The density of states near the Fermi level and mean nearest-neighbour distance of crystals that contain bismuth

The density of states near the Fermi level and mean nearest-neighbour distance of 10 crystals that contain bismuth are listed below. They were computed with VASP, using PBEsol.

| crystal | structure | DOS within 0.2 eV of the Fermi level (states/eV per atom) | mean nearest-neighbour distance (Å) |
|---|---|---|---|
| CaBi2 | Cmcm | 0.40 | 3.256 |
| Sc2AlBi3 | P-6m2 | 0.36 | 2.967 |
| BiSb3Te4Se2 | Imm2 | 0.60 | 3.002 |
| Ga3InBBi5 | R3m | 0.16 | 2.650 |
| Mn4AlPd2Bi | Cm | 0.89 | 2.651 |
| KLaZrBiO6 | F-43m | 0.22 | 2.246 |
| Na4AuBiS4 | C2/m | 0.41 | 2.666 |
| Ga3Bi2As | P3m1 | 0.12 | 2.594 |
| Cu2BiPS2 | I4/mmm | 0.76 | 2.441 |
| InBi | Immm | 0.44 | 3.103 |

The mean nearest-neighbour distance is largest for CaBi2, with 3.256 Å. It is smallest for KLaZrBiO6, with 2.246 Å. The data give no clear trend between the density of states near the Fermi level and the mean nearest-neighbour distance.